GPAW was used to calculate distance to the site's neighbours, substitution energy and change in volume per atom at the PBEsol level for 8 point defects in crystals that contain tin, and the table reports the values obtained.

```
crystal       crystal structure                                                               defect  mean distance to neighbours (Å)  substitution energy (eV)  change in volume (%)
Si5SnC6                      Cm                                           In-doped, cell of 36 atoms                             2.17                       3.2                  2.37
SnF2                   P4_12_12                                           In-doped, cell of 24 atoms                             2.19                       1.1                 −1.51
SiSn                       P3m1                                            P-doped, cell of 24 atoms                             2.59                      −0.1                 −2.30
Cu2ZnSnS4                 I-42m                                           Bi-doped, cell of 32 atoms                             2.62                       1.1                  1.37
NbCoSn                    I-4m2  Pt-doped, −1.5% biaxial strain in the (001) plane, cell of 24 atoms                             2.64                       0.3                  1.42
Cu3Sn                  P6_3/mmc                                           Ge-doped, cell of 24 atoms                             2.64                       0.1                 −1.76
LiPd2Sn                 Heusler                                           Co-doped, cell of 32 atoms                             2.65                       1.4                 −1.02
Sn4Pb2Te3Se3               P2/m                                           Ga-doped, cell of 24 atoms                             3.02                       0.4                 −2.21
```

In general, where the substitution energy is higher, the change in volume per atom is larger too. Compare In-doped SnF2 (substitution energy 1.1 eV, change in volume per atom −1.51 %) with Pt-doped NbCoSn (substitution energy 0.3 eV, change in volume per atom 1.42 %). Here the crystal with the higher substitution energy has the smaller change in volume per atom. The largest value of substitution energy is found for In-doped Si5SnC6, the smallest for P-doped SiSn. The two values are 3.2 eV and −0.1 eV. All defects are treated as neutral, with energies given for exchange of atoms with the pure elements.